We calculated the change in volume per atom, distance to the site's neighbours and density of states near the Fermi level of 15 point defects in crystals that contain silicon with r2SCAN, using the unnamed plane-wave code, and collected the results in the table below.

| crystal | crystal structure | defect | change in volume (%) | mean distance to neighbours (Å) | DOS within 0.4 eV of the Fermi level (states/eV per atom) |
|---|---|---|---|---|---|
| LaRhSi | P2_13 | Ga-doped, cell of 24 atoms | 0.9 | 2.432 | 0.49 |
| CoSi2 | fluorite | 25% Cd | 13.6 | 2.518 | 0.57 |
| ZrPt3Si4 | Pm | Ge-doped, cell of 32 atoms | 0.7 | 2.761 | 0.42 |
| NiPtSi2 | Pmn2_1 | 25% Fe | -0.6 | 2.549 | 0.27 |
| NbSi5C6 | P3m1 | 4.17% B | 0.4 | 2.076 | 0.16 |
| Pt8Si5Ge3 | Pm | Bi-doped, cell of 32 atoms | 2.9 | 2.866 | 0.28 |
| HfNi2Si2 | I4/mmm | Mn-doped, cell of 25 atoms | 0.2 | 2.250 | 0.51 |
| ThSi | Pnma | Sc-doped, cell of 32 atoms | -1.4 | 3.019 | 0.66 |
| ZrSi2 | Cmcm | 25% Ge | 2.2 | 2.740 | 0.24 |
| Pd2Si | P-62m | 11.1% Ge | 0.7 | 2.637 | 0.20 |
| TaW3Si7Ge | Cm | 11.1% Ti | 0.3 | 2.627 | 0.22 |
| NbReSi | P-62m | As-doped, cell of 27 atoms | 1.4 | 2.576 | 0.44 |
| CoSi | CsCl type | Cu-doped, cell of 32 atoms | 0.6 | 2.424 | 0.47 |
| Ni2PtIrSi4 | Pm | Al-doped, cell of 32 atoms | 1.5 | 2.633 | 0.28 |
| Y5Si3 | P6_3/mcm | Zr-doped, cell of 32 atoms | -1.3 | 3.000 | 0.60 |

We found no systematic connection between the change in volume per atom and the density of states near the Fermi level here. The extremes of the change in volume per atom were 13.6 % for CoSi2 with 25% Cd and -1.4 % for Sc-doped ThSi.